This entry collects mean nearest-neighbour distance and density of 11 crystals of space group P-6m2. We calculated everything with MACE-MPA-0, using MACE.

\begin{tabular}{lrr}
\hline
crystal & mean nearest-neighbour distance (Å) & density (g/cm³) \\
\hline
Ru2GeO & 2.377 & 9.437 \\
BaSrNi2S6 & 2.475 & 4.268 \\
NbMoN2 & 2.193 & 8.547 \\
Nb4As2O & 2.305 & 7.764 \\
Co2PBr & 2.383 & 6.262 \\
K2NbCuO4 & 2.116 & 3.804 \\
Sc2PtSnO6 & 2.108 & 6.276 \\
Ca2SeS & 2.850 & 2.592 \\
Co3Rh & 2.491 & 9.657 \\
Co2Pt2SiGe & 2.464 & 12.526 \\
Ba2Sn2Te3Se3 & 3.022 & 5.618 \\
\hline
\end{tabular}

Knowing the density here doesn't tell you much about the mean nearest-neighbour distance. The mean nearest-neighbour distance runs from 2.108 Å for Sc2PtSnO6 up to 3.022 Å for Ba2Sn2Te3Se3.